Below are the transverse speed of sound, density and elastic constant C11 of 11 crystals that contain niobium, all calculated with PET-OMAD-S using UPET.

| crystal | transverse speed of sound (km/s) | density (g/cm³) | C11 (GPa) |
|---|---|---|---|
| ZrTi4Nb3N8 (R3m) | 4.52 | 6.9 | 439.31 |
| Nb2VCN2 (I4mm) | 4.49 | 7.6 | 483.41 |
| TiNbAlC (P-6m2) | 4.43 | 5.4 | 280.76 |
| Nb6C5N (P-31m) | 4.30 | 8.1 | 508.86 |
| Zr4NbN5 (R-3m) | 4.19 | 7.6 | 415.81 |
| Nb4C3N (Pm-3m) | 4.17 | 8.0 | 569.44 |
| TaNbC2 (P3m1) | 3.58 | 11.3 | 473.47 |
| NbAlC2 (P6_3mc) | 3.34 | 4.6 | 256.62 |
| NbAl12 (Im-3) | 3.32 | 3.2 | 146.12 |
| TiNbIr6 (P-6m2) | 2.98 | 18.7 | 549.55 |
| NbSnC2 (R3m) | 2.71 | 6.5 | 252.13 |

Where the elastic constant C11 is higher, the density is mostly higher too. The tendency does not hold for Nb4C3N and TaNbC2. With 569.44 GPa against 473.47 GPa, Nb4C3N has the higher elastic constant C11, but its density, 8.0 g/cm³, is lower than that of TaNbC2, 11.3 g/cm³.